### A table of crystals of the WC type with their density, lattice parameter a and formation energy

Calculations with PET-OMat-S in UPET 0.3.1 give the density, lattice parameter a and formation energy for the 14 crystals of the WC type in the table below. The mean atomic mass column is read off the formula of each crystal and was not calculated.

| crystal | mean atomic mass (u) | density (g/cm³) | a (Å) | formation energy (eV/atom) |
|---|---|---|---|---|
| ZrS | 61.6 | 5.7 | 3.4526 | -1.6468 |
| NbP | 61.9 | 6.3 | 3.3456 | -0.9901 |
| LiHg | 103.8 | 8.4 | 3.3338 | -0.2741 |
| NbS | 62.5 | 6.5 | 3.3067 | -0.8923 |
| LiMg | 15.6 | 1.2 | 3.1270 | -0.0351 |
| WGe | 128.2 | 13.4 | 3.1199 | 0.2375 |
| WSi | 106.0 | 11.8 | 3.0975 | -0.0590 |
| WC | 97.9 | 15.4 | 2.9266 | -0.1771 |
| SiC | 20.0 | 3.6 | 2.8615 | 1.0538 |
| AuPd | 151.7 | 15.1 | 2.8611 | -0.0622 |
| TiCo | 53.4 | 6.6 | 2.8068 | -0.0500 |
| AlCu | 45.3 | 5.6 | 2.7718 | -0.1468 |
| AgIr | 150.0 | 15.6 | 2.7508 | 0.3567 |
| CuRu | 82.3 | 10.5 | 2.6277 | 0.3180 |

On the whole, the formation energy is lower where the lattice parameter a is larger, although this is a tendency and not a strict rule. One exception: WGe has a larger lattice parameter a than AlCu (3.1199 Å against 2.7718 Å), while its formation energy is higher (0.2375 eV/atom against -0.1468 eV/atom). Likewise, LiMg has a larger lattice parameter a than WC (3.1270 Å and 2.9266 Å), while its formation energy is higher: -0.0351 eV/atom for LiMg and -0.1771 eV/atom for WC. Although SiC and AuPd are nearly equal in lattice parameter a, at 2.8615 Å and 2.8611 Å, they differ clearly in formation energy, at 1.0538 eV/atom and -0.0622 eV/atom. The lattice parameter a ranges from 2.6277 Å for CuRu up to 3.4526 Å for ZrS.